The mean nearest-neighbour distance and density of crystals of space group P3m1, as calculated

Below, the mean nearest-neighbour distance and density are listed for 10 crystals of space group P3m1. These values were obtained from calculations with LDA in CP2K. The column with the mean atomic mass is given by the formula alone and is not a calculated result.

```
crystal      mean nearest-neighbour distance (Å)  density (g/cm³)  mean atomic mass (u)
MgHg3O4                                   2.0855              9.3                    86
Hg6Te5Se                                  2.7595              8.1                   160
GeSnC4                                    1.8022              6.3                    40
SiGe5Sn2                                  2.4543              5.4                    79
Al3Ga3As2N4                               1.9809              4.9                    41
MgZnTe2                                   2.6682              4.8                    86
Al2InBN4                                  1.7854              4.8                    29
Al3Sb2N                                   2.2650              4.3                    56
MgCdSeS                                   2.5233              4.1                    62
Si7Ge5                                    2.3585              3.8                    47
```

A tendency can be seen for the mean nearest-neighbour distance to be larger where the mean atomic mass is higher. An exception is seen with MgHg3O4 and MgCdSeS: MgHg3O4 has the higher mean atomic mass (86 u against 62 u), yet its mean nearest-neighbour distance (2.0855 Å) is smaller than that of MgCdSeS (2.5233 Å). The largest mean nearest-neighbour distance in the table is found for Hg6Te5Se (2.7595 Å), and the smallest for Al2InBN4 (1.7854 Å).